Table of surface energy and mean nearest-neighbour distance for films that contain aluminium

We calculated the surface energy and mean nearest-neighbour distance of 17 films that contain aluminium. The method was PET-MAD-S 1.6, and the program was UPET 0.3.1.

```
crystal           crystal structure    film  surface energy (J/m²)  mean nearest-neighbour distance (Å)
AlAgO2(10-10)              P6_3/mmc  10.0 Å                   1.00                                1.937
GaAlSb2(11-20)                  R3m   8.7 Å                   0.62                                2.650
AlGa4N5(100)                    I-4  10.6 Å                   3.70                                1.867
Al2GaAs3(100)                 I-4m2   4.0 Å                   0.64                                2.397
Al2Cu(100)                     C2/m   6.7 Å                   1.05                                2.621
Al2GaAs2P(11-20)               P3m1   4.0 Å                   0.68                                2.347
Ga3AlAs4(010)                    Cm   8.2 Å                   0.72                                2.435
AlAg(10-10)                    R-3m   6.7 Å                   0.98                                2.689
AlAs(110)               zinc blende  16.1 Å                   0.83                                2.443
AlIr(110)                 CsCl type   8.5 Å                   2.25                                2.550
TiAl(110)                    P4/mmm   4.0 Å                   1.80                                2.744
LaAl2Ge2(11-20)               P-3m1   6.4 Å                   1.03                                2.630
LaAl3Ag(100)                   I4mm  10.9 Å                   1.19                                2.713
Al3Ga2As5(11-20)                R3m   6.0 Å                   0.83                                2.435
GaAlN2(010)                  Pmc2_1  16.3 Å                   1.91                                1.878
InAlSb2(11-20)                 P3m1   9.1 Å                   0.47                                2.693
AlRu(110)                 CsCl type  12.7 Å                   2.44                                2.564
```

The mean nearest-neighbour distance does not follow the surface energy in any clear way here. TiAl(110) has the largest mean nearest-neighbour distance in the table, 2.744 Å. AlGa4N5(100) has the smallest, 1.867 Å.